# Table of band gaps for crystals that contain indium

The following table holds results for 18 crystals that contain indium, namely their band gaps. These were computed with SCAN in GPAW. The calculations start from structures that were relaxed earlier with PBEsol. The mean atomic mass in the table is not a result of the calculations. It follows directly from the chemical formula.

| crystal | mean atomic mass (u) | band gap (eV) |
|---|---|---|
| NbInO4 (C2/m) | 45.3 | 4.1 |
| GaIn2As2P (Cm) | 80.0 | 0.4 |
| AlIn3As4 (Cm) | 83.9 | 0.4 |
| Ga2InAs2P (P3m1) | 72.5 | 0.4 |
| ScInAg2O4 (P-3m1) | 54.9 | 1.2 |
| Al4GaInN6 (Cm) | 31.4 | 2.7 |
| Y2AlInN4 (P3m1) | 47.0 | 1.5 |
| ScAlGaIn3N6 (Cm) | 47.5 | 1.3 |
| InCuO2 (P6_3/mmc) | 52.6 | 0.6 |
| AlGaIn2S6 (P-6m2) | 51.9 | 0.8 |
| Al2InB3N6 (P31m) | 23.8 | 3.6 |
| Ga4In4TeSe6S (Amm2) | 85.7 | 0.0 |
| GaIn3N4 (P-4m2) | 58.8 | 0.1 |
| InTlSe2 (I4/mcm) | 119.3 | 0.8 |
| AlInSbAs (Pmm2) | 84.6 | 0.4 |
| In4Sb2AsP (P-42m) | 101.1 | 0.0 |
| TaInC2 (P6_3mc) | 79.9 | 0.8 |
| InNi (R-3m) | 86.8 | 0.0 |

The 3 crystals that contain oxygen have a mean band gap of 2.0 eV, against 0.9 eV for the rest. In this table, a larger band gap mostly goes along with a lower mean atomic mass. One exception is InTlSe2 compared with GaIn3N4: its band gap is larger, 0.8 eV against 0.1 eV, but its mean atomic mass of 119.3 u is higher than the 58.8 u of GaIn3N4.